# Computed maximum atomic spin moments for a set of crystals that contain germanium

Calculated values (LDA, SIESTA) of the maximum atomic spin moments for 9 crystals that contain germanium follow. Before these calculations, each structure was relaxed with PBE. The mean atomic mass is not a calculated result. It follows from the formula.

| crystal | max. spin moment of an atom (μB) | mean atomic mass (u) |
|---|---|---|
| Ru6SiGe (P4/mmm) | 0.0 | 88.4 |
| Co6SiGe (P4/mmm) | 0.6 | 56.8 |
| TiPd6Si3Ge3 (P3m1) | 0.7 | 76.0 |
| Co2PdRuGe2 (P-6m2) | 0.7 | 78.4 |
| ZnFe2Ge (P4/mmm) | 0.8 | 62.4 |
| FeGe (P6/mmm) | 1.4 | 64.2 |
| Zn2FeRu3Ge2 (I4mm) | 2.1 | 79.4 |
| Fe6SiGe (P4/mmm) | 2.1 | 54.5 |
| Mn2AuGe (P4/mmm) | 3.4 | 94.9 |

In this table, maximum atomic spin moment and mean atomic mass show no clear relation.